None of the numbers below were measured. The distance to the site's neighbours and change in volume per atom of these 8 point defects in crystals that contain tellurium were calculated with optB88-vdW in SIESTA.

| crystal | crystal structure | defect | mean distance to neighbours (Å) | change in volume (%) |
|---|---|---|---|---|
| Mo4Te2Se3S3 | P3m1 | 25% Sb | 2.69 | 6.982 |
| BiTeCl | P6_3mc | Se-doped, cell of 24 atoms | 3.01 | −0.144 |
| HfTe2 | CdI2 type | 25% Ta, −2.4% biaxial strain in the (0001) plane | 2.84 | −0.910 |
| IrTe2 | C2/m | 25% Al, +0.75% biaxial strain in the (11-20) plane | 2.81 | 1.502 |
| MoTeS | P-3m1 | 12.5% I, −0.8% biaxial strain in the (0001) plane | 2.84 | 0.236 |
| Zn2Cd3Te5 | Imm2 | 20% Cl | 2.61 | −2.858 |
| Hg2TeS | P-4m2 | As-doped, −0.5% biaxial strain in the (001) plane, cell of 32 atoms | 2.62 | 0.379 |
| GaIn2Te3 | P-3m1 | 25% Sn | 3.20 | 1.721 |

GaIn2Te3 with 25% Sn has the largest distance to the site's neighbours in the table, at 3.20 Å, and Zn2Cd3Te5 with 20% Cl the smallest, at 2.61 Å. Knowing the change in volume per atom of a crystal here tells you little about its distance to the site's neighbours. Averaged over the 3 crystals that contain sulfur, the distance to the site's neighbours is 2.72 Å. Averaged over all the others, it is 2.89 Å.